**Calculated electron affinity, band gap and surface energy of films with (010) faces**

The following table reports calculated electron affinity, band gap and surface energy for 11 films with (010) faces. The calculations were made with r2SCAN, and VASP was used throughout.

```
crystal             crystal structure    film  electron affinity (eV)  band gap (eV)  surface energy (J/m²)
KClO3(010)                     P2_1/m   5.6 Å                   0.989           6.21                  0.232
NbAlO4(010)                      Pbcn  16.9 Å                   3.986           3.09                  1.268
Li3AlGa2Se3S3(010)                 Cm   5.5 Å                   3.235           2.06                  0.476
BaTiAg2S4(010)                   I222   3.5 Å                   3.998           1.94                  0.295
GaIn2P3(010)                     Imm2  12.1 Å                   3.781           1.50                  0.762
Cd2Pb3Se5(010)                   C2/m   9.0 Å                   3.584           1.25                  0.268
V2O5(010)                        Pmmn  17.5 Å                   5.655           1.25                  0.764
In3BiS6(010)                   P2_1/m   5.8 Å                   4.824           0.90                  0.649
YGaIn2N4(010)                      Cm   5.4 Å                   3.764           0.79                  1.377
SiGeSnN4(010)                  P2_1/m   7.9 Å                   5.407           0.46                  2.012
YCN(010)                         C2/m   5.6 Å                   2.125           0.45                  1.376
```

At the upper end of the range in band gap stands KClO3(010), with 6.21 eV. At the lower end stands YCN(010), with 0.45 eV. As a rule, the band gap and the surface energy move in opposite directions in this table, although individual crystals may depart from this. An exception is found in NbAlO4(010) and Cd2Pb3Se5(010). The band gap of NbAlO4(010) is larger (3.09 eV against 1.25 eV), but its surface energy, at 1.268 J/m², is higher than that of Cd2Pb3Se5(010), at 0.268 J/m². Taking separately the 3 crystals that contain oxygen, one obtains a mean band gap of 3.52 eV. The remaining crystals give 1.17 eV.